The table below lists the mean nearest-neighbour distance and surface energy of 10 films with (100) faces, all calculated with PET-OMat-S in UPET 0.3.1.

```
crystal         crystal structure    film  mean nearest-neighbour distance (Å)  surface energy (J/m²)
Ba2Ca5(100)                  C2/m   6.6 Å                               3.8762                  0.355
Ba2Bi(100)                 I4/mmm   7.8 Å                               3.6141                  0.316
BaHfTe3(100)                 Pnma  16.1 Å                               2.9371                  0.284
Au3Pd2(100)                  C2/m   4.0 Å                               2.7691                  1.143
WSiGe(100)                   I4mm   6.5 Å                               2.5915                  2.200
Mn2PtRuP2(100)             Pmn2_1   3.6 Å                               2.4323                  1.514
VNi3(100)                  I4/mmm   7.0 Å                               2.4306                  2.694
GaNi2As(100)               Pmn2_1   6.9 Å                               2.3421                  1.205
CrP(100)                     Pnma  10.6 Å                               2.3219                  2.483
ZrTiN(100)                 Pmn2_1   4.8 Å                               2.0177                  2.120
```

In general, the mean nearest-neighbour distance goes down as the surface energy goes up, although not in every case. One case that goes against this is WSiGe(100) compared with GaNi2As(100). With a surface energy of 2.200 J/m² against 1.205 J/m², WSiGe(100) has the higher surface energy, but its mean nearest-neighbour distance of 2.5915 Å is larger than the 2.3421 Å of GaNi2As(100).